## Crystals of space group P3m1 compared by shear modulus, refractive index and band gap

This table contains calculated values of shear modulus, refractive index and band gap for 9 crystals of space group P3m1. All calculations were done in VASP using PBEsol.

| crystal | shear modulus (GPa) | long-wavelength refractive index | band gap (eV) |
|---|---|---|---|
| Ca2SbI | 5 | 2.436 | 1.55 |
| Cs3BiSbBr9 | 6 | 2.091 | 2.08 |
| CsTiTlF6 | 8 | 1.653 | 4.11 |
| Mg4TeSe3 | 13 | 2.239 | 1.59 |
| Mg3CdSeS3 | 17 | 2.179 | 2.06 |
| Mg3Zn2CdS6 | 21 | 2.251 | 1.90 |
| AlAgS2 | 35 | 2.834 | 1.79 |
| Al3As2P | 41 | 3.018 | 1.26 |
| Mg4TiSiO8 | 57 | 1.785 | 4.52 |

There is a tendency for the band gap to be smaller in crystals whose refractive index is higher. Mg3Zn2CdS6 has a higher refractive index than Mg4TeSe3 (2.251 against 2.239), but its band gap is larger (1.90 eV against 1.59 eV).